### Computed band gap and effective hole mass, crystals of space group P2/m

Here we list 6 crystals of space group P2/m together with their band gap and effective hole mass. The values are results of PBE calculations that we run in GPAW. We take the mean atomic mass from the formula, not from the calculations.

```
crystal    mean atomic mass (u)  band gap (eV)  hole mass (mₑ)
HfSi3O8                      33           1.77            1.71
YScO3                        36           3.53            0.91
Si3SnO8                      28           2.75            1.38
ScAlGa2N4                    33           1.10            0.58
LaScO3                       46           2.82            1.55
NaCrTeS4                     47           0.54            1.45
```

Sorting by mean atomic mass does not bring the band gap values into any clear order. The table places YScO3 at one end of the band gap range, with 3.53 eV, and NaCrTeS4 at the other, with 0.54 eV. As a rule, PBE underestimates band gaps compared with measurement.